**Fermi velocity and density of states near the Fermi level computed for a set of crystals that contain tellurium**

The table lists the Fermi velocity and density of states near the Fermi level of 8 crystals that contain tellurium, calculated with LDA in FLEUR MaX-R8.1. All structures used here had been relaxed beforehand with rev-vdW-DF2. The mean atomic mass was not a result of the calculations. It followed directly from the formula.

```
crystal,structure,mean Fermi velocity (×10⁵ m/s),mean atomic mass (u),DOS within 0.2 eV of the Fermi level (states/eV per atom)
ReTe2,R3m,2.45,147,0.8
SnTeSe,P3m1,7.34,108,0.6
CoTe2,CdI2 type,5.51,105,0.5
MnNiTe2,R3m,3.92,92,0.5
AlCuTe2,Amm2,8.72,86,0.2
TiTeSe,P3m1,3.47,85,0.5
Cr2TeSe,P4mm,2.07,78,0.9
B2TeC,P3m1,6.08,40,0.3
```

A higher Fermi velocity generally went together with a lower density of states near the Fermi level. SnTeSe was an exception when compared with CoTe2. Its Fermi velocity was higher, 7.34 ×10⁵ m/s against 5.51 ×10⁵ m/s, and yet its density of states near the Fermi level was higher, 0.6 states/eV per atom against 0.5 states/eV per atom. At 8.72 ×10⁵ m/s, AlCuTe2 showed the highest Fermi velocity of the table. Cr2TeSe showed the lowest Fermi velocity, at 2.07 ×10⁵ m/s.